This section reports calculated maximum atomic spin moment and gap between filled and empty levels for 6 point defects in crystals that contain nitrogen. All values come from SCAN calculations carried out in VASP 6.6.1. Prior to these calculations, all structures had been relaxed using r2SCAN.

```json
[
  {"crystal": "Ga4InN5", "crystal structure": "I-4", "defect": "Ga interstitial, cell of 31 atoms", "max. spin moment of an atom (μB)": 0.14, "gap between filled and empty levels (eV)": 0.12},
  {"crystal": "ScAlN2", "crystal structure": "R3m", "defect": "Al vacancy, cell of 27 atoms", "max. spin moment of an atom (μB)": 0.56, "gap between filled and empty levels (eV)": 0.94},
  {"crystal": "Si5GeN8", "crystal structure": "Pm", "defect": "12.5% C", "max. spin moment of an atom (μB)": 0.39, "gap between filled and empty levels (eV)": 0.79},
  {"crystal": "AlGaIn2N4", "crystal structure": "I-4", "defect": "25% Cd", "max. spin moment of an atom (μB)": 0.25, "gap between filled and empty levels (eV)": 0.00},
  {"crystal": "Si3N4", "crystal structure": "P31c", "defect": "Zn-doped, cell of 28 atoms", "max. spin moment of an atom (μB)": 0.40, "gap between filled and empty levels (eV)": 0.03},
  {"crystal": "B6PN5", "crystal structure": "R3", "defect": "O-doped, cell of 48 atoms", "max. spin moment of an atom (μB)": 0.41, "gap between filled and empty levels (eV)": 1.44}
]
```

Crystals with a larger gap between filled and empty levels tend, on the whole, to have a larger maximum atomic spin moment as well. An exception is the Ga interstitial in Ga4InN5 compared with AlGaIn2N4 with 25% Cd: although the gap between filled and empty levels of the Ga interstitial in Ga4InN5 is larger (0.12 eV against 0.00 eV), its maximum atomic spin moment is smaller (0.14 μB against 0.25 μB).